Here are 6 crystals that contain oxygen with their band gap and effective electron mass. Every value comes from an r2SCAN calculation in the unnamed code. Structure relaxation was done first, with PBEsol, and the values here build on those structures.

```
crystal             band gap (eV)  electron mass (mₑ)
ZrO2 (P2_1/c)                 4.2                 1.5
Mg3CdO4 (Pm)                  2.3                 0.3
Zr3HfO8 (I-42m)               4.7                 0.8
LaLuAl2O6 (P4/nbm)            4.0                 0.6
MgGaInO4 (R3m)                2.7                 0.3
Nb2O5 (C2/c)                  3.0                 1.2
```

Zr3HfO8 has the largest band gap in the table, 4.7 eV, while Mg3CdO4 has the smallest, 2.3 eV. As the band gap goes up, the effective electron mass mostly goes up with it. Compare Zr3HfO8 and ZrO2. The band gap of Zr3HfO8 is larger (4.7 eV against 4.2 eV), but its effective electron mass is smaller (0.8 mₑ against 1.5 mₑ).